Using the unnamed code with r2SCAN, the density of states near the Fermi level, defect formation energy and outward shift of the neighbours were computed for 6 point defects in crystals that contain carbon. The table below summarises the results.

| crystal | crystal structure | defect | DOS within 0.4 eV of the Fermi level (states/eV per atom) | defect formation energy (eV) | mean outward shift of neighbours (Å) |
|---|---|---|---|---|---|
| Ta2CN | Cmc2_1 | Ta vacancy, cell of 31 atoms | 0.42 | 4.03 | 0.16 |
| Hf2Ti2C3N | R-3m | Ti vacancy, cell of 31 atoms | 0.19 | 7.00 | 0.11 |
| Ta2Nb4C3 | Cm | Nb vacancy (site 1 of 4), cell of 26 atoms | 0.44 | 4.95 | 0.09 |
| Si2Ge3C | P3m1 | Si-on-Ge antisite (next to 1 C), cell of 54 atoms | 0.09 | -0.47 | -0.04 |
| Si3Ge3SnC | Pmm2 | Ge-on-Sn antisite, cell of 32 atoms | 0.10 | -0.58 | -0.13 |
| VSiC2 | P3m1 | C vacancy (site 4 of 6), cell of 47 atoms | 0.39 | 2.60 | -0.19 |

The highest defect formation energy in the table was that of the Ti vacancy in Hf2Ti2C3N (7.00 eV), and the lowest was that of the Ge-on-Sn antisite in Si3Ge3SnC (-0.58 eV). On the whole, where the outward shift of the neighbours was larger, the defect formation energy was higher too. This tendency did not hold for the Ta vacancy in Ta2CN and the Ti vacancy in Hf2Ti2C3N. Although the Ta vacancy in Ta2CN had the larger outward shift of the neighbours (0.16 Å against 0.11 Å), its defect formation energy of 4.03 eV was lower than the 7.00 eV of the Ti vacancy in Hf2Ti2C3N. Splitting the table gave a mean defect formation energy of 0.52 eV for the 3 crystals that contain silicon and of 5.33 eV for the others. Each defect was neutral, and its energy was defined for atoms exchanged with the pure elements.